Calculated density of states near the Fermi level, density, formation energy and volume per atom for crystals of space group I-42m

The table below lists the density of states near the Fermi level, density, formation energy and volume per atom of 8 crystals of space group I-42m, which I calculated with PBEsol in VASP.

| crystal | DOS within 0.2 eV of the Fermi level (states/eV per atom) | density (g/cm³) | formation energy (eV/atom) | volume per atom (Å³) |
|---|---|---|---|---|
| NiP4C3 | 0.0 | 4.050 | 0.3404 | 11.20 |
| MnCu2SnS4 | 0.1 | 4.542 | −0.4115 | 19.61 |
| Cu3SbS4 | 0.3 | 4.814 | −0.2623 | 19.00 |
| ZrTi2PbO6 | 0.6 | 7.120 | −2.6215 | 11.43 |
| In4Sn3Pb | 0.5 | 7.834 | 0.0396 | 27.10 |
| RbScTa2O6 | 0.6 | 7.984 | −2.6258 | 12.24 |
| Au3PTe4 | 0.4 | 8.098 | 0.0939 | 29.02 |
| Cd4Sn3Pb | 0.6 | 8.161 | 0.1181 | 25.77 |

I split the table into the 3 crystals that contain lead and the remainder. The mean density of states near the Fermi level was 0.6 states/eV per atom for the first group and 0.3 states/eV per atom for the second. Crystals with a higher density of states near the Fermi level mostly had a higher density as well. This did not hold for ZrTi2PbO6 compared with Au3PTe4. With a higher density of states near the Fermi level of 0.6 states/eV per atom against 0.4 states/eV per atom, ZrTi2PbO6 still had a lower density, 7.120 g/cm³ against 8.098 g/cm³.